Overview of density and formation energy in crystals of space group R3m

We ran WC calculations in SIESTA for 8 crystals of space group R3m, and the table shows the resulting density and formation energy. Keep in mind that the mean atomic mass comes from the chemical formula, not from the calculations. The calculations do not tell us which of these crystals can be made, and a few of them have only been studied on paper.

| crystal | density (g/cm³) | mean atomic mass (u) | formation energy (eV/atom) |
|---|---|---|---|
| InAgSeS | 6.657 | 83.4 | −0.390 |
| Ga2AsP | 4.666 | 61.3 | −0.350 |
| Cd4HgTe4Se | 6.309 | 124.0 | −0.267 |
| GaIn4AsP4 | 4.765 | 72.8 | −0.212 |
| AlGa3Sb4 | 5.128 | 90.4 | −0.127 |
| In5Sb4As | 5.569 | 113.6 | −0.093 |
| GaInSb2 | 5.548 | 107.0 | −0.083 |
| Si9Sn | 2.860 | 37.1 | 0.068 |

Among the crystals in the table, InAgSeS has the highest density at 6.657 g/cm³, and Si9Sn has the lowest at 2.860 g/cm³. There is a general trend in the table for the density to be higher where the mean atomic mass is higher.

One exception is In5Sb4As. Its mean atomic mass is higher than that of InAgSeS (113.6 u against 83.4 u), yet its density is lower (5.569 g/cm³ against 6.657 g/cm³). For In5Sb4As, the volume per atom is 33.877 Å³, compared with 20.811 Å³ for InAgSeS. This extra room more than makes up for the heavier atoms, so In5Sb4As ends up the less dense crystal.